Mean nearest-neighbour distance and density for a set of crystals that contain tin

The following 13 crystals that contain tin are listed with their mean nearest-neighbour distance and density, as calculated with PBE in the program VASP 6.6.1. Mean atomic masses are given for reference. They follow from the chemical formulas and are not results of the calculations.

```
crystal             mean atomic mass (u)  mean nearest-neighbour distance (Å)  density (g/cm³)
Cu2ZnSnS4 (I-42m)                   54.9                                2.343              4.5
Cs2MnSnTe4 (Fddd)                  118.7                                3.079              4.5
Si3GeSn2N8 (C2)                     36.2                                1.804              5.1
MgSnTeSe (R3m)                      87.4                                2.932              5.3
Ge2Sn3C (I-4m2)                     85.6                                2.493              5.7
Ge2Sn3Pb (P3m1)                    118.1                                2.763              5.8
Zn2Sn2TeSe3 (Pmmm)                  91.6                                2.851              6.0
AlSn3 (P4/mmm)                      95.8                                3.147              6.3
MoSnO4 (Cmmm)                       46.4                                2.048              6.3
La2SnO4 (I4/mmm)                    65.8                                2.153              6.3
InAgSn2O6 (I-42m)                   55.6                                2.141              7.2
PdSn (Pnma)                        112.6                                2.698              9.4
K2Au8GeSn3 (Fmm2)                  148.8                                2.854             10.2
```

There is a tendency for a larger mean nearest-neighbour distance to go with a higher mean atomic mass. The trend does not hold everywhere. Compared with Ge2Sn3Pb, MgSnTeSe has a larger mean nearest-neighbour distance (2.932 Å against 2.763 Å), but its mean atomic mass is lower (87.4 u against 118.1 u). For Zn2Sn2TeSe3 the mean nearest-neighbour distance is 2.851 Å and for K2Au8GeSn3 it is 2.854 Å, almost the same. Their mean atomic mass, at 91.6 u and 148.8 u, is clearly different.

Whether every one of these crystals can actually be made is not something these calculations reveal. Some are known only on paper.